**The shear modulus and density of crystals of space group P4/mmm from calculation**

The table that follows gives calculated values of shear modulus and density for 8 crystals of space group P4/mmm. All calculations were run in MACE with MACE-MPA-0.

| crystal | shear modulus (GPa) | density (g/cm³) |
|---|---|---|
| NbSnPb2O6 | 56.50 | 8.55 |
| Mg4As2Se | 24.12 | 3.34 |
| Ga2CoIr | 53.65 | 12.18 |
| Ba3Hf2TaO9 | 88.49 | 8.27 |
| Re3MoO12 | 109.79 | 6.37 |
| Ba2MnCrO6 | 68.87 | 6.07 |
| Mn6GePbC2 | 65.25 | 8.49 |
| Sc2BiIO4 | 28.46 | 5.28 |

The density gives little indication of the shear modulus here. Of the crystals listed, Ga2CoIr has the highest density, at 12.18 g/cm³, and Mg4As2Se the lowest, at 3.34 g/cm³.